The following table gives mean nearest-neighbour distance and work function for 14 films that contain silicon. Each value is a calculated one. The method is PBEsol, and the program is the unnamed code.

```
crystal           crystal structure                     film  mean nearest-neighbour distance (Å)  work function (eV)
VW2Si6(010)                    C2/m                    4.5 Å                                 2.50                4.56
TiSi(100)                         –  11 Å, Ti at the surface                                 2.61                3.91
TaW2Si6(100)                   C2/m                   11.9 Å                                 2.57                4.33
W2MoSi6(001)                   C222                   13.2 Å                                 2.50                4.33
Pa3Si2C4(001)                     –   9 Å, Si at the surface                                 1.92                5.05
HfTiSiGe(010)                    Pm                    5.5 Å                                 2.53                4.01
MoSiSn(0001)                 P3_212                   11.7 Å                                 2.58                4.29
ZrHfTi2Si4(100)                   –  10 Å, Hf at the surface                                 2.55                3.83
ZrSi(100)                      Pnma                   10.4 Å                                 2.56                2.73
ZrHfSi2(100)                 Pmn2_1                    3.8 Å                                 2.55                4.01
NiSi2(110)                 fluorite                    3.8 Å                                 2.29                4.61
VSi2(11-20)                  P6_222                    5.3 Å                                 2.45                4.38
ZnSiSb2(11-20)                  R3m                   10.7 Å                                 2.55                4.58
ZrHf3Ta2Si4(100)                  –  14 Å, Zr at the surface                                 2.56                3.80
```

- The mean nearest-neighbour distance and the work function tend to move in opposite directions. A larger mean nearest-neighbour distance usually goes with a smaller work function.
- TaW2Si6(100) and ZrHfTi2Si4(100) break the pattern. The mean nearest-neighbour distance is 2.57 Å for TaW2Si6(100) and 2.55 Å for ZrHfTi2Si4(100). The work function is 4.33 eV for TaW2Si6(100) and 3.83 eV for ZrHfTi2Si4(100), so that of TaW2Si6(100) is larger.
- This is not the only exception. For ZnSiSb2(11-20) and W2MoSi6(001), the mean nearest-neighbour distance is 2.55 Å and 2.50 Å, so ZnSiSb2(11-20) has the larger mean nearest-neighbour distance. The work function is 4.58 eV for ZnSiSb2(11-20) and 4.33 eV for W2MoSi6(001), so the work function of ZnSiSb2(11-20) is larger.
- The 4 crystals that contain zirconium have a mean work function of 3.59 eV. The others have a mean of 4.41 eV.
- The work function ranges from 2.73 eV for ZrSi(100) to 5.05 eV for Pa3Si2C4(001).